**Calculated distance to the site's neighbours and change in volume per atom of point defects in crystals that contain palladium**

Here the calculated distance to the site's neighbours and change in volume per atom are shown for 13 point defects in crystals that contain palladium. The values come from PET-OMat-S calculations carried out in UPET.

<table>
<tr><th>crystal</th><th>crystal structure</th><th>defect</th><th>mean distance to neighbours (Å)</th><th>change in volume (%)</th></tr>
<tr><td>Mn3PdTe4</td><td>C2/m</td><td>Cd-doped, cell of 32 atoms</td><td>2.9984</td><td>1.7</td></tr>
<tr><td>NaPd3</td><td>I4/mmm</td><td>In-doped, cell of 32 atoms</td><td>2.8773</td><td>1.4</td></tr>
<tr><td>Mg4Pd3</td><td>R-3</td><td>Li-doped, cell of 28 atoms</td><td>3.0155</td><td>1.0</td></tr>
<tr><td>NiPd2PtSi2</td><td>P-4m2</td><td>Au-doped, cell of 24 atoms</td><td>2.7087</td><td>0.9</td></tr>
<tr><td>PdTe2</td><td>CdI2 type</td><td>5.56% I</td><td>2.8206</td><td>0.8</td></tr>
<tr><td>Ti2Pd</td><td>I4/mmm</td><td>Au-doped, cell of 27 atoms</td><td>2.7783</td><td>0.7</td></tr>
<tr><td>TaPd3</td><td>I4/mmm</td><td>Nb-doped, cell of 36 atoms</td><td>2.8112</td><td>0.1</td></tr>
<tr><td>ThPd</td><td>Pnma</td><td>Pt-doped, cell of 32 atoms</td><td>3.0632</td><td>0.0</td></tr>
<tr><td>Co3PdSi3Ge</td><td>R3</td><td>Zn-doped, cell of 32 atoms</td><td>2.6577</td><td>−0.5</td></tr>
<tr><td>Pd4S</td><td>P-42_1c</td><td>O-doped, cell of 40 atoms</td><td>2.4344</td><td>−0.6</td></tr>
<tr><td>In7Pd3</td><td>Im-3m</td><td>Ni-doped, cell of 40 atoms</td><td>2.7634</td><td>−0.9</td></tr>
<tr><td>PdPt3TeS3</td><td>Pm</td><td>16.7% Fe</td><td>2.4827</td><td>−1.6</td></tr>
<tr><td>Li2InPd</td><td>F-43m</td><td>Ga-doped, cell of 32 atoms</td><td>2.6430</td><td>−1.8</td></tr>
</table>

In this table, a larger distance to the site's neighbours mostly goes along with a larger change in volume per atom. This does not hold for Pt-doped ThPd and Au-doped NiPd2PtSi2. Although Pt-doped ThPd has the larger distance to the site's neighbours of the two (3.0632 Å against 2.7087 Å), its change in volume per atom is smaller, at 0.0 % against 0.9 %.